**Effective electron mass and band gap of crystals that contain gallium**

This table covers effective electron mass and band gap for 7 crystals that contain gallium. The numbers come from calculations. They were run in VASP 6.6.1 with PBEsol.

\begin{tabular}{lrr}
\hline
crystal & electron mass (mₑ) & band gap (eV) \\
\hline
AlGa7As6P2 (Cm) & 0.06 & 0.78 \\
NaGaTeS (R3m) & 0.12 & 0.85 \\
Al5Ga3In4As6P6 (P1) & 0.13 & 0.63 \\
MgZn2Ga2O6 (R3m) & 0.22 & 1.20 \\
ZnAlGaO4 (Imma) & 0.29 & 3.14 \\
ScGa3O6 (R32) & 0.31 & 3.36 \\
GaB4N5 (R3m) & 0.48 & 2.12 \\
\hline
\end{tabular}

There is a trend here. Where the effective electron mass is larger, the band gap is mostly larger as well. An exception is Al5Ga3In4As6P6 compared with AlGa7As6P2. Its effective electron mass is larger: 0.13 mₑ versus 0.06 mₑ. Its band gap is smaller: 0.63 eV versus 0.78 eV.

Consider the crystals that contain aluminium. There are 3 of them. On average their effective electron mass is 0.16 mₑ, against 0.28 mₑ for the others. The top value of the effective electron mass belongs to GaB4N5: 0.48 mₑ. The bottom value belongs to AlGa7As6P2: 0.06 mₑ. A calculated result says nothing about synthesis. Some of these crystals have only been predicted.